Computed values of band gap and Debye temperature, crystals of three elements

We ran PBEsol calculations in Quantum ESPRESSO for 9 crystals of three elements. The table gives the resulting band gap and Debye temperature for each of them.

| crystal | band gap (eV) | elastic Debye temperature (K) |
|---|---|---|
| TiSiO4 (I-4m2) | 2.1 | 763.71 |
| HfNbN2 (P4/mmm) | 0.0 | 564.82 |
| Li8SeO3 (Pm-3m) | 2.7 | 562.95 |
| VNiSi (half-Heusler) | 0.0 | 524.53 |
| SrCaS2 (P4/mmm) | 2.2 | 386.39 |
| Hf5GeN8 (Pm) | 1.3 | 308.25 |
| CaWO4 (I4_1/amd) | 4.4 | 307.44 |
| AlAgO2 (I-42d) | 0.5 | 236.78 |
| Hg4Te3Se (P-43m) | 0.0 | 133.29 |

- A similar Debye temperature does not guarantee a similar band gap. HfNbN2 and Li8SeO3 have 564.82 K and 562.95 K, but 0.0 eV and 2.7 eV.
- For these crystals, the Debye temperature and the band gap appear to be unrelated.
- Averaged over the 4 crystals that contain oxygen, the band gap is 2.4 eV. For the remaining crystals the mean is 0.7 eV.